Below are distance to the site's neighbours and gap between filled and empty levels for 13 point defects in crystals that contain carbon. All numbers come from our own r2SCAN+rVV10 calculations in the unnamed plane-wave code.

| crystal | crystal structure | defect | mean distance to neighbours (Å) | gap between filled and empty levels (eV) |
|---|---|---|---|---|
| SiC | P6_3mc | 12.5% In | 2.17 | 0.00 |
| MnCN2 | R-3m | S-doped, cell of 32 atoms | 1.58 | 0.00 |
| CuCSN | R3m | B-doped, cell of 52 atoms | 1.26 | 0.00 |
| Si3PbC4 | P3m1 | Ga-doped, cell of 32 atoms | 2.00 | 0.00 |
| Y2CN2O2 | P6_3/mmc | B-doped, cell of 42 atoms | 1.33 | 0.00 |
| Al4C3 | R-3m | As-doped, cell of 63 atoms | 2.32 | 0.00 |
| Al6C3N2 | R-3m | Ga-doped, cell of 44 atoms | 1.93 | 0.03 |
| C | R-3m | Se-doped, cell of 52 atoms | 1.85 | 0.07 |
| Al4CO4 | Cmc2_1 | 12.5% Pb | 2.31 | 1.00 |
| RbCOF3 | P2_1/c | N-doped, cell of 24 atoms | 1.30 | 1.68 |
| HgCN2 | P2_1/c | Zn-doped, cell of 32 atoms | 1.98 | 2.24 |
| CaCO3 | R-3c | Cl-doped, cell of 40 atoms | 2.40 | 2.25 |
| ZnCN2 | I-42d | As-doped, cell of 32 atoms | 1.79 | 3.00 |

The distance to the site's neighbours does not follow the gap between filled and empty levels in any clear way here. We split the table: 3 crystals contain aluminium and average 2.19 Å for the distance to the site's neighbours, the remaining ones 1.77 Å.